The band gaps of crystals of 5 elements

For 14 crystals of 5 elements, the table gives the band gaps. These are calculated values, obtained with PW91 in SIESTA 5.4.2. Structure relaxation had been done separately, with PBEsol. Only the mean atomic mass is not a calculated result. It is obtained from the chemical formula.

| crystal | mean atomic mass (u) | band gap (eV) |
|---|---|---|
| Lu4CoNiPt2Sb4 (R3m) | 141.2 | 0.0 |
| ZrTi2NbSi6Ge2 (C222) | 49.5 | 0.0 |
| Li2TaNbN2Cl2 (P3m1) | 48.3 | 0.0 |
| Cs6Y2ScAs3Se3 (P-62m) | 98.8 | 0.0 |
| Na3AgSb4Se7S (Cm) | 78.0 | 0.3 |
| Cs4Li2GaInCl12 (I4/mmm) | 57.8 | 0.8 |
| Na4Zn4SiSe2C (I4mm) | 46.0 | 0.9 |
| PdPt3Te2Se2S4 (P1) | 102.8 | 0.9 |
| MgCd3SiSnO8 (R3m) | 45.5 | 0.9 |
| LiTaNbAgO6 (R3) | 48.5 | 2.1 |
| LaScAlBiO6 (I-4) | 51.6 | 2.4 |
| HfTiSiSnO8 (I-4m2) | 41.8 | 2.7 |
| Lu2TaNbSi4O16 (P-4m2) | 41.3 | 2.8 |
| NaLiTaNbO6 (R3) | 40.0 | 3.1 |

For Li2TaNbN2Cl2 and LiTaNbAgO6, the mean atomic mass hardly differs (48.3 u against 48.5 u), whereas the band gap does (0.0 eV against 2.1 eV). As a rule, the band gap is smaller where the mean atomic mass is higher, with some exceptions. The trend does not hold for PdPt3Te2Se2S4 and Li2TaNbN2Cl2. With 102.8 u against 48.3 u, PdPt3Te2Se2S4 has the higher mean atomic mass, and still its band gap, at 0.9 eV, is larger than that of Li2TaNbN2Cl2, at 0.0 eV. A second exception is LaScAlBiO6 against Na4Zn4SiSe2C: LaScAlBiO6 has the higher mean atomic mass (51.6 u against 46.0 u), yet its band gap of 2.4 eV is larger than the 0.9 eV of Na4Zn4SiSe2C. The 6 crystals that contain oxygen have a mean band gap of 2.3 eV, and the others one of 0.4 eV.